The table below lists the density of states near the Fermi level, work function and mean nearest-neighbour distance of 9 films that contain antimony, as calculated with r2SCAN+rVV10 in the unnamed code.

```json
[
  {"crystal": "InCu2Sb(11-20)", "crystal structure": "P-6m2", "film": "12.6 Å", "DOS within 0.2 eV of the Fermi level (states/eV per atom)": 0.343, "work function (eV)": 4.5, "mean nearest-neighbour distance (Å)": 2.568},
  {"crystal": "Rb2SbCl6(111)", "crystal structure": "Fm-3m", "film": "17.5 Å", "DOS within 0.2 eV of the Fermi level (states/eV per atom)": 0.364, "work function (eV)": 5.2, "mean nearest-neighbour distance (Å)": 2.729},
  {"crystal": "Cu3SbTe4(100)", "crystal structure": "I-42m", "film": "15.1 Å", "DOS within 0.2 eV of the Fermi level (states/eV per atom)": 0.480, "work function (eV)": 5.1, "mean nearest-neighbour distance (Å)": 2.553},
  {"crystal": "NiSb2(010)", "crystal structure": "Pnnm", "film": "9.4 Å", "DOS within 0.2 eV of the Fermi level (states/eV per atom)": 0.509, "work function (eV)": 4.7, "mean nearest-neighbour distance (Å)": 2.490},
  {"crystal": "Th2SnSb(001)", "crystal structure": "–", "film": "13 Å, Sn at the surface", "DOS within 0.2 eV of the Fermi level (states/eV per atom)": 0.621, "work function (eV)": 3.9, "mean nearest-neighbour distance (Å)": 3.139},
  {"crystal": "Th2BiSb(001)", "crystal structure": "–", "film": "13 Å, Bi at the surface", "DOS within 0.2 eV of the Fermi level (states/eV per atom)": 0.636, "work function (eV)": 3.8, "mean nearest-neighbour distance (Å)": 3.167},
  {"crystal": "ThSb(001)", "crystal structure": "–", "film": "13 Å, Sb at the surface", "DOS within 0.2 eV of the Fermi level (states/eV per atom)": 0.675, "work function (eV)": 3.7, "mean nearest-neighbour distance (Å)": 3.153},
  {"crystal": "Th2SbAs(001)", "crystal structure": "–", "film": "13 Å, As at the surface", "DOS within 0.2 eV of the Fermi level (states/eV per atom)": 0.744, "work function (eV)": 3.1, "mean nearest-neighbour distance (Å)": 3.052},
  {"crystal": "In2AuSb3(010)", "crystal structure": "Imm2", "film": "7.0 Å", "DOS within 0.2 eV of the Fermi level (states/eV per atom)": 0.926, "work function (eV)": 4.9, "mean nearest-neighbour distance (Å)": 2.762}
]
```

- The work function and the mean nearest-neighbour distance tend to move in opposite directions: where the work function is larger, the mean nearest-neighbour distance is mostly smaller.
- The tendency does not hold in every case. Compare Rb2SbCl6(111) and NiSb2(010): the former has the larger work function (5.2 eV against 4.7 eV), but its mean nearest-neighbour distance is larger (2.729 Å against 2.490 Å).
- Among these crystals, Th2BiSb(001) has the largest mean nearest-neighbour distance and NiSb2(010) the smallest.